### Copper vacancies in crystals that contain copper: defect formation energy, maximum shift of a host atom and outward shift of the neighbours

For this part of the report, 11 copper vacancies in crystals that contain copper were calculated with MACE-MPA-0 in MACE, and their defect formation energy, maximum shift of a host atom and outward shift of the neighbours are given in the table.

```
crystal     crystal structure                                                defect  defect formation energy (eV)  max. shift of a host atom (Å)  mean outward shift of neighbours (Å)
CuS2                     Pa-3                          Cu vacancy, cell of 23 atoms                          0.56                           0.05                                  0.02
NaCu4S4                 P-3m1            Cu vacancy (4-fold site), cell of 35 atoms                          0.82                           0.06                                  0.02
Al5CuWMo               P4/mmm                          Cu vacancy, cell of 31 atoms                          1.28                           0.02                                 -0.01
CuPd2Sn                  Pmmm  Cu vacancy (next to 8 Pd and 4 Sn), cell of 31 atoms                          0.39                           0.14                                 -0.01
TiAlCu6                  Pmm2            Cu vacancy (site 1 of 4), cell of 31 atoms                          1.09                           0.13                                 -0.03
Cu2ZnSnS4                 I-4            Cu vacancy (site 2 of 2), cell of 31 atoms                          0.65                           0.08                                 -0.03
Al3NiCuPt              I4/mmm                          Cu vacancy, cell of 23 atoms                          0.06                           0.08                                 -0.04
MgCu2             cubic Laves                          Cu vacancy, cell of 23 atoms                          0.83                           0.05                                 -0.04
Ga2Cu2SeS3                 C2                          Cu vacancy, cell of 31 atoms                          0.44                           0.14                                 -0.06
Li4CuAgBi2                R3m                          Cu vacancy, cell of 31 atoms                         -0.25                           0.25                                 -0.07
Cu6SeS5                  P3m1            Cu vacancy (site 1 of 6), cell of 35 atoms                          0.47                           0.16                                 -0.13
```

Crystals with a larger outward shift of the neighbours tended to have a smaller maximum shift of a host atom. The Cu vacancy in CuPd2Sn and the Cu vacancy in MgCu2 went against this. With -0.01 Å, the Cu vacancy in CuPd2Sn had a larger outward shift of the neighbours than the Cu vacancy in MgCu2, which had -0.04 Å. Even so, the maximum shift of a host atom of the Cu vacancy in CuPd2Sn, 0.14 Å, was larger than that of the Cu vacancy in MgCu2, 0.05 Å.

Only neutral defects were considered, with energies given relative to exchanging atoms with the pure elements.